Here are 6 crystals of space group I-4 that contain selenium. Their formation energy and lattice parameter a were calculated with SevenNet-0 in SevenNet.

```
crystal     formation energy (eV/atom)  a (Å)
MgAlGaSe4                      -0.9016  5.766
MgGa2Se4                       -0.7978  5.767
ZnAlGaSe4                      -0.7493  5.632
AlGaCdSe4                      -0.7292  5.846
Ga2CuAgSe4                     -0.4686  5.843
GaInAg2Se4                     -0.4455  6.149
```

GaInAg2Se4 tops the table in lattice parameter a with 6.149 Å, while ZnAlGaSe4 sits at the bottom with 5.632 Å. A higher formation energy usually goes with a larger lattice parameter a. Compare ZnAlGaSe4 and MgAlGaSe4: the formation energy of ZnAlGaSe4 is higher (-0.7493 eV/atom against -0.9016 eV/atom), while its lattice parameter a is smaller (5.632 Å against 5.766 Å). Averaged over the 3 crystals that contain aluminium, the lattice parameter a is 5.748 Å, against 5.920 Å for the rest.